**Results for point defects in crystals that contain bismuth: density of states near the Fermi level and outward shift of the neighbours**

For 16 point defects in crystals that contain bismuth, the density of states near the Fermi level and outward shift of the neighbours were calculated with PBE in the unnamed code. The results follow.

```
crystal,crystal structure,defect,DOS within 0.4 eV of the Fermi level (states/eV per atom),mean outward shift of neighbours (Å)
YMgBiSb,P4/nmm,"Sb vacancy, cell of 31 atoms",0.508,-0.1
Nb6BiSb,Pm-3,"Nb-on-Sb antisite, cell of 32 atoms",0.719,0.0
Y2BiO2,I4/mmm,"Y vacancy, cell of 24 atoms",0.257,0.1
Mn6SnBi,P-6m2,"Mn vacancy (10-fold site), cell of 23 atoms",0.971,0.0
CuAuSnBi,P3m1,"Au vacancy, cell of 35 atoms",0.410,-0.1
HfPdBi,I4mm,"Bi-on-Hf antisite, cell of 27 atoms",0.586,0.3
Bi,R-3m,"Bi vacancy, cell of 31 atoms",0.390,-0.5
BaPd2BiSb,Pmm2,"Bi vacancy (4-fold site), cell of 29 atoms",0.542,0.0
Ga2BiSb,R3m,"Bi vacancy, cell of 27 atoms",0.229,-0.4
GaInAg9Bi,P3m1,"Ag vacancy (next to 8 Ag, 1 Bi, 1 Ga and 2 In), cell of 35 atoms",0.326,0.0
Ba3Sr3GaBiO2,P-4m2,"Ba vacancy (14-fold site), cell of 29 atoms",0.327,0.1
Li4CuAgBi2,R3m,"Li-on-Ag antisite, cell of 32 atoms",0.094,0.0
Rb2Bi3,Fmmm,"Bi vacancy (6-fold site), cell of 29 atoms",0.499,0.7
PtBi2,P31m,"Bi vacancy (site 2 of 3), cell of 26 atoms",0.479,0.0
Zr3Mo3Bi2,R32,"Bi vacancy, cell of 31 atoms",0.862,-0.1
BaBiO3,C2/m,"Bi vacancy (site 1 of 2), cell of 29 atoms",0.101,0.1
```

The density of states near the Fermi level ranges from 0.094 states/eV per atom for the Li-on-Ag antisite in Li4CuAgBi2 to 0.971 states/eV per atom for the Mn vacancy in Mn6SnBi. The density of states near the Fermi level and the outward shift of the neighbours show no evident connection here.